Defect formation energy, outward shift of the neighbours and maximum shift of a host atom in a set of point defects in crystals that contain silicon

For 12 point defects in crystals that contain silicon, the defect formation energy, outward shift of the neighbours and maximum shift of a host atom were calculated with SevenNet-0, using SevenNet 0.13.0, and are listed in the table.

\begin{tabular}{lrrrrr}
\hline
crystal & crystal structure & defect & defect formation energy (eV) & mean outward shift of neighbours (Å) & max. shift of a host atom (Å) \\
\hline
VCoSi & I-4m2 & Co vacancy, −1\% biaxial strain in the (001) plane, cell of 23 atoms & 1.0 & -0.119 & 0.35 \\
SiGeO4 & Cmmm & Si-on-Ge antisite, cell of 24 atoms & -2.8 & -0.070 & 0.09 \\
Co3PdSi4 & R3 & Co-on-Pd antisite, cell of 32 atoms & -0.5 & -0.065 & 0.11 \\
CaSi2 & R-3m & Ca vacancy, cell of 47 atoms & 1.1 & -0.001 & 0.04 \\
Ti4Si5Ge3 & C2 & Ti vacancy (site 2 of 3), cell of 35 atoms & 2.6 & 0.012 & 0.16 \\
Hf4Si2GeSnO16 & P-4m2 & Sn-on-Hf antisite (site 3 of 3), cell of 24 atoms & 6.5 & 0.013 & 0.03 \\
Si3N4 & Fd-3m & N vacancy, cell of 27 atoms & 5.5 & 0.043 & 0.23 \\
SiC & NiAs type & Si vacancy, cell of 47 atoms & 1.0 & 0.087 & 1.05 \\
Si3Ge3N8 & Pm & Ge vacancy (site 3 of 3), cell of 27 atoms & 8.8 & 0.088 & 0.14 \\
Ni3PdRu4Si4 & Pm & Pd-on-Si antisite (next to 2 Ni, 2 Pd and 5 Ru), cell of 24 atoms & 2.3 & 0.098 & 0.19 \\
Si3GeO8 & Cmmm & Si vacancy (site 2 of 2), cell of 23 atoms & 14.3 & 0.102 & 0.16 \\
Si2GeN4 & Cc & Si vacancy (site 1 of 2), cell of 27 atoms & 10.4 & 0.103 & 0.24 \\
\hline
\end{tabular}

Of all entries, the Si-on-Ge antisite in SiGeO4 shows the lowest defect formation energy, -2.8 eV, while the Si vacancy in Si3GeO8 shows the highest, 14.3 eV. Crystals with a higher defect formation energy tend to have a larger outward shift of the neighbours as well. One exception is the Ti vacancy in Ti4Si5Ge3. Its defect formation energy of 2.6 eV is higher than the 1.0 eV of the Si vacancy in SiC, but its outward shift of the neighbours, 0.012 Å, is smaller than that of the Si vacancy in SiC, 0.087 Å. The Sn-on-Hf antisite in Hf4Si2GeSnO16 and the Pd-on-Si antisite in Ni3PdRu4Si4 likewise depart from the pattern. The defect formation energy is higher for the Sn-on-Hf antisite in Hf4Si2GeSnO16 (6.5 eV) than for the Pd-on-Si antisite in Ni3PdRu4Si4 (2.3 eV), whereas the outward shift of the neighbours is smaller for the Sn-on-Hf antisite in Hf4Si2GeSnO16 (0.013 Å) than for the Pd-on-Si antisite in Ni3PdRu4Si4 (0.098 Å). On average, the defect formation energy is 8.2 eV for the 3 crystals that contain nitrogen, and 2.8 eV for the rest.